Calculations with MS2 in VASP 6.6.1 provide the Fermi velocity, density of states near the Fermi level and lattice parameter a of 10 crystals with the antifluorite structure, which are set out in the table below.

| crystal | mean Fermi velocity (×10⁵ m/s) | DOS within 0.2 eV of the Fermi level (states/eV per atom) | a (Å) |
|---|---|---|---|
| In2Bi | 5.899 | 0.65 | 7.3479 |
| Hg2Ge | 9.785 | 0.35 | 6.5587 |
| In2Au | 11.967 | 0.33 | 6.5182 |
| In2Pt | 11.588 | 0.37 | 6.3605 |
| Cd2Pt | 10.514 | 0.31 | 6.3462 |
| Ga2Pt | 10.861 | 0.37 | 5.8998 |
| Al2Pt | 10.140 | 0.38 | 5.8941 |
| Al2Ir | 8.520 | 0.42 | 5.8457 |
| Al2Rh | 8.129 | 0.48 | 5.8270 |
| Al2Ni | 9.153 | 0.42 | 5.6285 |

Looking across the table, the density of states near the Fermi level is mostly lower where the Fermi velocity is higher, even if this does not hold for every pair of crystals. In2Pt runs against this tendency: its Fermi velocity of 11.588 ×10⁵ m/s is higher than that of Cd2Pt (10.514 ×10⁵ m/s), yet its density of states near the Fermi level, 0.37 states/eV per atom, is higher than the 0.31 states/eV per atom found for Cd2Pt. Of all the crystals listed, In2Bi shows the highest density of states near the Fermi level (0.65 states/eV per atom), while the lowest density of states near the Fermi level belongs to Cd2Pt (0.31 states/eV per atom). The mean density of states near the Fermi level is 0.36 states/eV per atom among the 4 crystals that contain platinum and 0.44 states/eV per atom among those that do not.